Density of states near the Fermi level and work function of films with (11-20) faces

We calculate the density of states near the Fermi level and work function of 9 films with (11-20) faces with PBE, using SIESTA 5.4.2, and collect the results in the table below. The crystal structures used here are relaxed beforehand with LDA.

| crystal | crystal structure | film | DOS within 0.2 eV of the Fermi level (states/eV per atom) | work function (eV) |
|---|---|---|---|---|
| Al3CoAu(11-20) | P3m1 | 8.2 Å | 0.41 | 4.468 |
| Al3NiPd(11-20) | P3m1 | 4.1 Å | 0.55 | 4.402 |
| CoIr(11-20) | R-3m | 6.5 Å | 1.38 | 4.329 |
| Ge3C(11-20) | P3m1 | 3.6 Å | 0.17 | 4.266 |
| LuAuGe(11-20) | P6_3mc | 4.3 Å | 0.36 | 3.889 |
| WMoN2(11-20) | P3m1 | 4.2 Å | 0.46 | 3.864 |
| TiMoN2(11-20) | P-6m2 | 7.1 Å | 0.76 | 3.690 |
| HfNbN2(11-20) | P-3m1 | 4.5 Å | 0.69 | 3.406 |
| HfTiTaN3(11-20) | P3m1 | 9.2 Å | 0.48 | 2.967 |

Across the table, work function and density of states near the Fermi level vary without a clear pattern between them. At the top of the range for density of states near the Fermi level stands CoIr(11-20) with 1.38 states/eV per atom. At the bottom stands Ge3C(11-20) with 0.17 states/eV per atom.